The table lists defect formation energy and gap between filled and empty levels for 8 point defects in crystals that contain oxygen. All values were calculated with r2SCAN in VASP.

```json
[
  {"crystal": "YAlO3", "crystal structure": "Pnma", "defect": "Al vacancy, cell of 39 atoms", "defect formation energy (eV)": 13.2, "gap between filled and empty levels (eV)": 0.00},
  {"crystal": "Al2Ga2SnO8", "crystal structure": "C2/m", "defect": "O vacancy (site 3 of 4), cell of 38 atoms", "defect formation energy (eV)": 6.4, "gap between filled and empty levels (eV)": 2.41},
  {"crystal": "ZrTi3O8", "crystal structure": "Pm", "defect": "O vacancy (site 8 of 8), cell of 23 atoms", "defect formation energy (eV)": 5.6, "gap between filled and empty levels (eV)": 0.63},
  {"crystal": "Hf4Ti2SiGeO16", "crystal structure": "P-4m2", "defect": "Ti-on-Hf antisite (site 1 of 3), cell of 24 atoms", "defect formation energy (eV)": 3.2, "gap between filled and empty levels (eV)": 2.71},
  {"crystal": "MgZn3Cd2O6", "crystal structure": "Cm", "defect": "Cd-on-Zn antisite (site 1 of 3), cell of 36 atoms", "defect formation energy (eV)": 1.2, "gap between filled and empty levels (eV)": 0.86},
  {"crystal": "GeSn3O8", "crystal structure": "Pmmm", "defect": "H interstitial, cell of 25 atoms", "defect formation energy (eV)": 0.9, "gap between filled and empty levels (eV)": 0.00},
  {"crystal": "Na3InP2O8", "crystal structure": "C2/m", "defect": "He interstitial, cell of 43 atoms", "defect formation energy (eV)": 0.6, "gap between filled and empty levels (eV)": 4.40},
  {"crystal": "ScZnInO4", "crystal structure": "R3m", "defect": "Sc-on-Zn antisite, cell of 28 atoms", "defect formation energy (eV)": -3.8, "gap between filled and empty levels (eV)": 0.00}
]
```

Between the defect formation energy and the gap between filled and empty levels, this table shows no clear connection. The defects are neutral. Their energies are for atoms exchanged with the pure elements.